# Calculated gap between filled and empty levels and outward shift of the neighbours of point defects in crystals that contain selenium

The following 8 point defects in crystals that contain selenium were calculated with PBE+D3(BJ) in VASP 6.6.1, and the table gives their gap between filled and empty levels and outward shift of the neighbours.

<table>
<tr><th>crystal</th><th>crystal structure</th><th>defect</th><th>gap between filled and empty levels (eV)</th><th>mean outward shift of neighbours (Å)</th></tr>
<tr><td>Mo2TeSeS2</td><td>P3m1</td><td>S vacancy (site 2 of 2), cell of 23 atoms</td><td>0.000</td><td>-0.009</td></tr>
<tr><td>W3MoTe4Se4</td><td>Cm</td><td>W vacancy (next to 5 Se and 1 Te), cell of 23 atoms</td><td>0.000</td><td>-0.012</td></tr>
<tr><td>BiSbTe2Se</td><td>R3m</td><td>Te vacancy (next to 3 Bi), cell of 34 atoms</td><td>0.173</td><td>-0.189</td></tr>
<tr><td>Mo4Se3S5</td><td>P3m1</td><td>Se-on-S antisite (site 5 of 5), cell of 36 atoms</td><td>0.581</td><td>0.042</td></tr>
<tr><td>BiSb3Te4Se2</td><td>R3m</td><td>Sb-on-Te antisite (site 1 of 4), cell of 30 atoms</td><td>0.000</td><td>-0.104</td></tr>
<tr><td>Sb2TeSe2</td><td>R3m</td><td>Sb-on-Se antisite (6-fold site), +3% biaxial strain in the (0001) plane, cell of 35 atoms</td><td>0.000</td><td>0.030</td></tr>
<tr><td>In2TeSe</td><td>R3m</td><td>Te vacancy, cell of 27 atoms</td><td>0.463</td><td>-0.429</td></tr>
<tr><td>WMoSe2S2</td><td>Pm</td><td>Mo vacancy (next to 2 S and 4 Se), cell of 23 atoms</td><td>0.000</td><td>-0.025</td></tr>
</table>

The outward shift of the neighbours and the gap between filled and empty levels show no consistent trend with respect to each other here.